## Calculated formation energy, band gap and density for crystals of space group R3m

The table lists the formation energy, band gap and density of 20 crystals of space group R3m, calculated with optB88-vdW in VASP 6.6.1.

```
crystal   formation energy (eV/atom)  band gap (eV)  density (g/cm³)
ScZnAsSe                     -0.8103          1.271             4.20
Al2TeSe                      -0.6042          1.113             3.78
GeBi2Te4                     -0.1822          0.364             6.95
Ga2TeSe                      -0.4399          0.311             5.07
GeSb2Te4                     -0.1225          0.270             6.11
ZnBiAsSe                     -0.2397          0.211             5.94
Ti7NbC4                      -0.7005          0.000             4.91
Ti7TaC4                      -0.7085          0.000             5.83
ZnRuAs2                       0.1437          0.000             5.97
Cu2PtRh                       0.0018          0.000            12.94
Sc2GeTe4                     -0.9041          0.000             5.32
AlCuTe2                      -0.3066          0.000             5.09
Ti7VC4                       -0.6873          0.000             4.61
ZnInAsSe                     -0.4200          0.000             5.20
ZnPtAs2                      -0.0256          0.000             7.53
AlCuSe2                      -0.5978          0.000             4.59
In2GeTe4                     -0.2243          0.000             6.23
Cu2PtIr                       0.0374          0.000            15.47
ZnTlAsSe                     -0.1958          0.000             6.31
AlCuS2                       -0.9041          0.000             3.39
```

Crystals with a higher density tend to have a higher formation energy as well, though not without exception. The tendency does not hold for Sc2GeTe4 and AlCuSe2. Although Sc2GeTe4 has a higher density (5.32 g/cm³ against 4.59 g/cm³), its formation energy is lower (-0.9041 eV/atom against -0.5978 eV/atom). Of the crystals listed, 3 contain platinum. Their mean density is 11.98 g/cm³, while the others average 5.26 g/cm³. Of the crystals in the table, Cu2PtIr has the highest density, at 15.47 g/cm³, and AlCuS2 has the lowest density, at 3.39 g/cm³.